Here are 9 crystals with the rock-salt structure. Their maximum zone-centre phonon frequency without LO shift and lattice parameter a were calculated with SevenNet-l3i5 in SevenNet 0.13.0.

<table>
<tr><th>crystal</th><th>max. phonon at Γ, no LO shift (cm⁻¹)</th><th>a (Å)</th></tr>
<tr><td>ScSb</td><td>171</td><td>5.893</td></tr>
<tr><td>ScN</td><td>303</td><td>4.511</td></tr>
<tr><td>CeS</td><td>241</td><td>5.683</td></tr>
<tr><td>TaN</td><td>385</td><td>4.420</td></tr>
<tr><td>CeN</td><td>189</td><td>5.047</td></tr>
<tr><td>ThS</td><td>234</td><td>5.720</td></tr>
<tr><td>ThTe</td><td>144</td><td>6.320</td></tr>
<tr><td>CuO</td><td>338</td><td>4.237</td></tr>
<tr><td>ThSe</td><td>173</td><td>5.946</td></tr>
</table>

A higher maximum zone-centre phonon frequency without LO shift usually goes with a smaller lattice parameter a. CeS and CeN go against this: CeS has the higher maximum zone-centre phonon frequency without LO shift (241 cm⁻¹ vs 189 cm⁻¹), yet its lattice parameter a is larger (5.683 Å vs 5.047 Å). Down the group, the lattice parameter a goes up step by step (ThS 5.720 Å, ThSe 5.946 Å, ThTe 6.320 Å).